This table covers 9 crystals of two elements. Listed are volume per atom, minimum direct gap and density, calculated at the PBE+D2 level with Quantum ESPRESSO. The mean atomic mass column is derived from the formula and was not calculated.

```
crystal    structure  volume per atom (Å³)  mean atomic mass (u)  minimum direct gap (eV)  density (g/cm³)
SnO2           Fd-3m                 29.25                    50                     1.50            2.852
CuI      zinc blende                 26.29                    95                     1.27            6.013
CuI            P-3m1                 25.59                    95                     1.58            6.179
GeO2           Fd-3m                 21.30                    35                     2.62            2.719
SiO2           Fd-3m                 17.29                    20                     5.39            1.924
AlN         wurtzite                 10.56                    20                     4.13            3.223
NiO2           P-3m1                  9.78                    30                     0.91            5.135
MgO        rock salt                  9.27                    20                     4.84            3.610
BN       zinc blende                  5.89                    12                     8.84            3.499
```

The largest minimum direct gap in the table belongs to BN at 8.84 eV, the smallest to NiO2 at 0.91 eV. Crystals with a higher mean atomic mass mostly have a smaller minimum direct gap. Compare CuI (P-3m1) and NiO2: CuI (P-3m1) has the higher mean atomic mass (95 u, 30 u), yet its minimum direct gap of 1.58 eV is larger than that of NiO2, 0.91 eV. Going down the group gives a falling minimum direct gap at every step: SiO2 5.39 eV, GeO2 2.62 eV, SnO2 1.50 eV.